Computed distance to the site's neighbours, maximum atomic spin moment and change in volume per atom for point defects in crystals that contain oxygen

For 12 point defects in crystals that contain oxygen, I ran PBE calculations in VASP 6.6.1 and collected the distance to the site's neighbours, maximum atomic spin moment and change in volume per atom in the table below.

```
crystal    crystal structure                      defect  mean distance to neighbours (Å)  max. spin moment of an atom (μB)  change in volume (%)
MgZnO2                   R3m  Mn-doped, cell of 28 atoms                             2.05                              4.32                  0.56
Zr3HfO8                 Immm   V-doped, cell of 24 atoms                             2.01                              0.99                 −2.79
YBi2ClO4              P4/mmm  Ti-doped, cell of 32 atoms                             1.95                              0.64                 −1.55
ZnSnO3                   R-3  In-doped, cell of 40 atoms                             2.20                              0.08                  0.08
LaClO                 P4/nmm  As-doped, cell of 24 atoms                             2.74                              0.32                  7.25
AlGaIn2O6              P-6m2  Hg-doped, cell of 30 atoms                             2.33                              0.14                  1.25
GaFe3O6                   R3  Pb-doped, cell of 40 atoms                             2.26                              3.78                  3.40
Bi2SeO2               I4/mmm   P-doped, cell of 25 atoms                             3.57                              0.23                 −0.16
ZnO                   P6_3mc                    6.25% Cu                             2.01                              0.57                 −0.16
KLiNb2O6                  R3  Ti-doped, cell of 30 atoms                             1.86                              0.15                 −0.71
SnSe2O6                 Pa-3   V-doped, cell of 36 atoms                             1.94                              0.95                 −2.53
Ti2GaCuO6                 R3  Sn-doped, cell of 40 atoms                             2.15                              0.19                  2.94
```

P-doped Bi2SeO2 has the largest distance to the site's neighbours in the table at 3.57 Å, and Ti-doped KLiNb2O6 the smallest distance to the site's neighbours at 1.86 Å. There is a tendency for the change in volume per atom to be larger where the distance to the site's neighbours is larger. P-doped Bi2SeO2 has a larger distance to the site's neighbours than Sn-doped Ti2GaCuO6 (3.57 Å vs. 2.15 Å), yet the change in volume per atom of P-doped Bi2SeO2 is smaller: −0.16 % vs. 2.94 %.